For 12 calcium-doped crystals that contain strontium I calculated the distance to the site's neighbours and gap between filled and empty levels with PBEsol, using VASP, and collected the results in the table below.

```
crystal     crystal structure                      defect  mean distance to neighbours (Å)  gap between filled and empty levels (eV)
Sr3AlO4F               I4/mcm  Ca-doped, cell of 36 atoms                           2.7952                                      4.20
Sr2ZrHfO6                I4/m  Ca-doped, cell of 30 atoms                           2.6688                                      3.90
SrC2S2N2                 C2/c  Ca-doped, cell of 28 atoms                           2.4941                                      3.56
SrO                 rock salt  Ca-doped, cell of 32 atoms                           2.4900                                      3.16
SrH2                     Pnma  Ca-doped, cell of 24 atoms                           2.4786                                      2.90
Ba3SrNb2O9              P-3m1  Ca-doped, cell of 30 atoms                           2.8818                                      2.89
Sr2ZrTiO6                I4/m  Ca-doped, cell of 40 atoms                           2.8059                                      2.71
SrTiO3                 I4/mcm  Ca-doped, cell of 40 atoms                           2.7266                                      2.00
SrCd2As2                P-3m1  Ca-doped, cell of 30 atoms                           3.0831                                      0.19
Sr2NiTeO6                I4/m  Ca-doped, cell of 30 atoms                           2.5983                                      0.19
Sr                        fcc  Ca-doped, cell of 27 atoms                           4.1383                                      0.00
BaNaSrClO6              F-43m  Ca-doped, cell of 40 atoms                           2.2303                                      0.00
```

If you compare the gap between filled and empty levels column with the distance to the site's neighbours column, there is no clear pattern between them in this set.